For 6 crystals of three elements, the following table gives the effective hole mass, effective electron mass and minimum direct gap. These values come from calculations with PBE+D3(BJ), carried out in GPAW 26.7.0. Before these calculations, the crystal structures had been relaxed with a different method, namely r2SCAN. The mean atomic mass requires no calculation of the crystal at all, since it follows from the formula.

| crystal | hole mass (mₑ) | electron mass (mₑ) | minimum direct gap (eV) | mean atomic mass (u) |
|---|---|---|---|---|
| In4BP5 (Cm) | 0.14 | 0.31 | 0.68 | 62 |
| LiAuCl2 (R-3m) | 0.93 | 0.35 | 1.50 | 69 |
| LiAgCl2 (R-3m) | 1.03 | 0.39 | 2.93 | 46 |
| LiCuCl2 (R-3m) | 1.87 | 0.38 | 2.10 | 35 |
| CdSnO3 (Pnma) | 1.90 | 0.16 | 0.97 | 56 |
| ZnBe2F6 (C222) | 3.72 | 0.75 | 6.03 | 22 |

The table suggests that the effective hole mass runs against the mean atomic mass, so that a higher mean atomic mass generally goes along with a smaller effective hole mass. A counterexample is provided by LiAuCl2, whose mean atomic mass of 69 u is higher than the 62 u of In4BP5, while its effective hole mass (0.93 mₑ) is nevertheless larger than the 0.14 mₑ of In4BP5. A clear group trend appears in LiCuCl2 1.87 mₑ, LiAgCl2 1.03 mₑ, LiAuCl2 0.93 mₑ: as one element is exchanged for its heavier neighbour in the same group, the effective hole mass drops at every step. The effective hole mass ranges from 0.14 mₑ for In4BP5 up to 3.72 mₑ for ZnBe2F6, so these two crystals mark the smallest and the largest effective hole mass in the table.